## The maximum atomic spin moment, surface energy and mean nearest-neighbour distance of films that contain iron

For 17 films that contain iron, the maximum atomic spin moment, surface energy and mean nearest-neighbour distance were calculated with PBEsol, using Quantum ESPRESSO 7.5. The table collects the results.

```
crystal        crystal structure    film  max. spin moment of an atom (μB)  surface energy (J/m²)  mean nearest-neighbour distance (Å)
Be2Fe(10-10)            P6_3/mmc   3.6 Å                             2.251                   3.19                                 2.13
FeCoB(110)                  Fmmm   5.3 Å                             2.595                   3.03                                 2.03
MnFe2Co2(001)               C2/m  13.3 Å                             2.657                   2.96                                 2.38
CrFe2(001)                  Fmmm  11.8 Å                             2.097                   2.96                                 2.39
FeCoNi(010)                 Imm2   5.3 Å                             2.851                   2.80                                 2.43
FeNiB(110)                  Fmmm   5.3 Å                             2.623                   2.76                                 2.04
Fe2MoB4(001)                Immm  18.8 Å                             1.584                   2.74                                 1.93
FeCo(11-20)                 R-3m   5.0 Å                             2.865                   2.74                                 2.39
Fe2CoNi(100)               I-4m2   3.5 Å                             2.840                   2.69                                 2.34
AlFe(110)              CsCl type   6.0 Å                             1.810                   2.34                                 2.45
FePt(11-20)                 R-3m   5.4 Å                             3.058                   2.28                                 2.53
Fe2NiPt(110)                Pmmm   8.5 Å                             2.891                   2.24                                 2.47
Fe3Pd(110)                 Fm-3m   4.1 Å                             2.930                   2.10                                 2.42
FePd(11-20)                 R-3m   6.7 Å                             3.048                   2.06                                 2.54
NbZn2Fe(110)              P4/mmm   3.9 Å                             2.468                   1.83                                 2.49
SrFe2O3(100)                Cmmm   3.8 Å                             3.071                   0.93                                 1.99
FeF2(001)                 rutile   5.6 Å                             3.355                   0.46                                 1.92
```

Of all entries, FePd(11-20) shows the largest mean nearest-neighbour distance and FeF2(001) the smallest mean nearest-neighbour distance. For these crystals, the mean nearest-neighbour distance and the surface energy appear unrelated.